Computed density and volume per atom for elemental crystals

The table below lists the density and volume per atom of 16 elemental crystals, all calculated with PBE+D3(BJ) in VASP.

| crystal | structure | density (g/cm³) | volume per atom (Å³) |
|---|---|---|---|
| Ir | bcc | 21.7 | 14.7 |
| Ta | bcc | 16.9 | 17.7 |
| Hf | P6/mmm | 13.8 | 21.5 |
| Ni | hcp | 9.3 | 10.5 |
| Tm | bcc | 8.8 | 31.9 |
| Cd | bcc | 8.6 | 21.8 |
| Pb | diamond | 8.1 | 42.2 |
| Sb | bcc | 7.7 | 26.2 |
| Sb | C2/m | 7.1 | 28.3 |
| Ge | diamond | 5.2 | 23.1 |
| C | P6/mmm | 2.1 | 9.3 |
| Ca | Pm-3m | 1.7 | 40.2 |
| Na | bcc | 1.1 | 33.9 |
| K | P6_3/mmc | 0.9 | 69.2 |
| K | hcp | 0.9 | 69.3 |
| K | Pm-3m | 0.9 | 72.8 |

On the whole, the volume per atom is smaller where the density is higher. The trend does not hold for Tm and C. With 8.8 g/cm³, Tm has the higher density (against 2.1 g/cm³ for C), but its volume per atom is larger: 31.9 Å³ against 9.3 Å³. The mean atomic mass of Tm is 168.93 u, while that of C is 12.01 u. This difference is why Tm ends up denser than C, despite its larger volume per atom, since density is the mean atomic mass divided by the volume per atom.